### Crystals that contain tin: formation energy, net spin moment per atom and band gap on the k-point mesh

For 9 crystals that contain tin, the formation energy, net spin moment per atom and band gap on the k-point mesh are given in the following table. The values were obtained from calculations with PBE+U in VASP 6.6.1. Zero stands for any gap under 0.1 eV. The mean atomic mass in the table is not a result of the calculations. It follows directly from the formula.

| crystal | structure | formation energy (eV/atom) | net moment per atom (μB) | gap on the k-point mesh (eV) | mean atomic mass (u) |
|---|---|---|---|---|---|
| Fe2SnF6 | P4_2/mnm | -2.552 | 0.00 | 3.60 | 38.27 |
| CaNi3Sn4O12 | Im-3 | -1.902 | 0.30 | 1.43 | 44.15 |
| La3CoSnO8 | Cmcm | -2.942 | 0.00 | 1.32 | 55.57 |
| Mn4Sn2Sb2O13 | P1 | -1.926 | 0.00 | 0.79 | 43.27 |
| Li8Eu7Sn10 | Cmmm | -0.522 | 2.02 | 0.00 | 92.25 |
| Eu3Co6Sn5 | Immm | -0.216 | 1.13 | 0.00 | 100.22 |
| FePtSn2O6 | Cmmm | -1.661 | 0.40 | 0.00 | 58.43 |
| EuCo9Sn2 | I4_1/amd | 0.111 | 0.37 | 0.00 | 76.65 |
| Li2Eu2Sn | Fdd2 | -0.334 | 3.19 | 0.00 | 87.30 |

A higher formation energy mostly goes with a smaller band gap on the k-point mesh in this table, but not in every case. The trend does not hold everywhere. Compared with La3CoSnO8, Fe2SnF6 has a higher formation energy (-2.552 eV/atom against -2.942 eV/atom), but its band gap on the k-point mesh is larger (3.60 eV against 1.32 eV). Whether all of these crystals can be made is not shown by calculations of this kind, and some of them exist only on paper.